# Calculated ionisation energy and minimum direct gap for films with (0001) faces

For 15 films with (0001) faces, the ionisation energy and minimum direct gap were calculated with HSE06, using VASP. The results are given in the following table. Before these calculations, the structures were relaxed with PBEsol, which is not the method used here.

```
crystal          crystal structure                               film  ionisation energy (eV)  minimum direct gap (eV)
SiO2(0001)                  P3_221                              7.3 Å                    9.69                      5.4
SnO2(0001)                  P3_221                              8.3 Å                    8.56                      3.4
Sc2O3(0001)                  P-3m1                             11.1 Å                    7.98                      5.7
In2O3(0001)                   R-3c                              7.2 Å                    7.80                      3.1
LaCl3(0001)                 P6_3/m                             10.8 Å                    7.78                      5.7
Al3GaO6(0001)                    –             9 Å, Ga at the surface                    7.54                      5.6
Ge3N4(0001)                 P6_3/m                              6.2 Å                    7.05                      2.3
Sn3N4(0001)                 P6_3/m                              3.4 Å                    6.85                      2.5
Ge15P2N18(0001)                  –              8 Å, P at the surface                    6.54                      2.2
Ge4Br(0001)                      –  13 Å, H-capped, Br at the surface                    5.75                      0.8
Ge(0001)                  P6_3/mmc                    6.6 Å, H-capped                    4.99                      1.5
Ge4H(0001)                       –   13 Å, H-capped, H at the surface                    4.65                      0.9
Li3Bi(0001)               P6_3/mmc                             16.9 Å                    3.26                      1.4
Na3Sb(0001)               P6_3/mmc                             18.9 Å                    3.18                      1.1
Na3Bi(0001)               P6_3/mmc                             14.4 Å                    3.10                      0.5
```

The data show that a larger minimum direct gap is usually found alongside a higher ionisation energy. SnO2(0001) and LaCl3(0001) do not follow the tendency. The ionisation energy is 8.56 eV for SnO2(0001) and 7.78 eV for LaCl3(0001), so higher for SnO2(0001), while the minimum direct gap of SnO2(0001) (3.4 eV) is smaller than that of LaCl3(0001) (5.7 eV). The ionisation energy of In2O3(0001) is 7.80 eV and that of LaCl3(0001) is 7.78 eV, almost equal. Their minimum direct gap, however, differs clearly: 3.1 eV against 5.7 eV. Of the crystals listed, 5 contain oxygen. Their mean minimum direct gap is 4.6 eV, while that of the others is 1.9 eV.